For each of 11 tellurium vacancies, the defect formation energy, maximum shift of a host atom, gap between filled and empty levels and outward shift of the neighbours given in the table were obtained from LDA calculations carried out with CP2K.

```
crystal      crystal structure                                                                   defect  defect formation energy (eV)  max. shift of a host atom (Å)  gap between filled and empty levels (eV)  mean outward shift of neighbours (Å)
Cd4Te3Se                   R3m      Te vacancy, −3% biaxial strain in the (111) plane, cell of 31 atoms                          1.74                           0.81                                       1.1                                 -0.43
MgZn2Cd2Te5                R3m                     Te vacancy (next to 1 Mg and 3 Zn), cell of 29 atoms                          3.39                           0.96                                       0.9                                 -0.34
Ge4Sb2Te7                 R-3m                               Te vacancy (site 2 of 4), cell of 51 atoms                          1.49                           0.22                                       0.0                                 -0.20
GeSb4Te7                 P-3m1                               Te vacancy (site 2 of 4), cell of 35 atoms                          1.69                           0.18                                       0.1                                 -0.17
GeTe                        Cm  Te vacancy, −1.6% biaxial strain in the (10-10) plane, cell of 31 atoms                          2.26                           0.64                                       0.2                                 -0.14
BiSb5Te6Se3                 Cm                               Te vacancy (site 5 of 6), cell of 44 atoms                          1.60                           0.24                                       0.4                                 -0.11
BiSbTe2Se                  R3m                               Te vacancy (site 2 of 4), cell of 29 atoms                          1.61                           0.17                                       0.3                                 -0.10
BiSb3Te6                   R3m                               Te vacancy (site 2 of 6), cell of 29 atoms                          1.52                           0.10                                       0.1                                 -0.08
Bi3SbTe6                     –                        Te vacancy (site 1 of 6), sheet, cell of 19 atoms                          1.35                           0.21                                       0.5                                 -0.07
Ge2Sb2Te5                P-3m1                              Te vacancy (next to 6 Ge), cell of 35 atoms                          2.43                           0.15                                       0.0                                 -0.06
MoTeSe                      Cm                               Te vacancy (site 4 of 4), cell of 23 atoms                          2.83                           0.07                                       0.0                                 -0.05
```

Of the crystals in the table, 4 contain germanium. Their gap between filled and empty levels averages 0.1 eV, against 0.5 eV for the others. On the whole, a larger gap between filled and empty levels is accompanied by a larger maximum shift of a host atom. An exception is the Te vacancy in BiSbTe2Se. Its gap between filled and empty levels (0.3 eV) is larger than that of the Te vacancy in Ge4Sb2Te7 (0.0 eV), yet its maximum shift of a host atom, 0.17 Å, is smaller than the 0.22 Å of the Te vacancy in Ge4Sb2Te7. The defects are neutral, and their energies refer to atoms exchanged with the pure elements.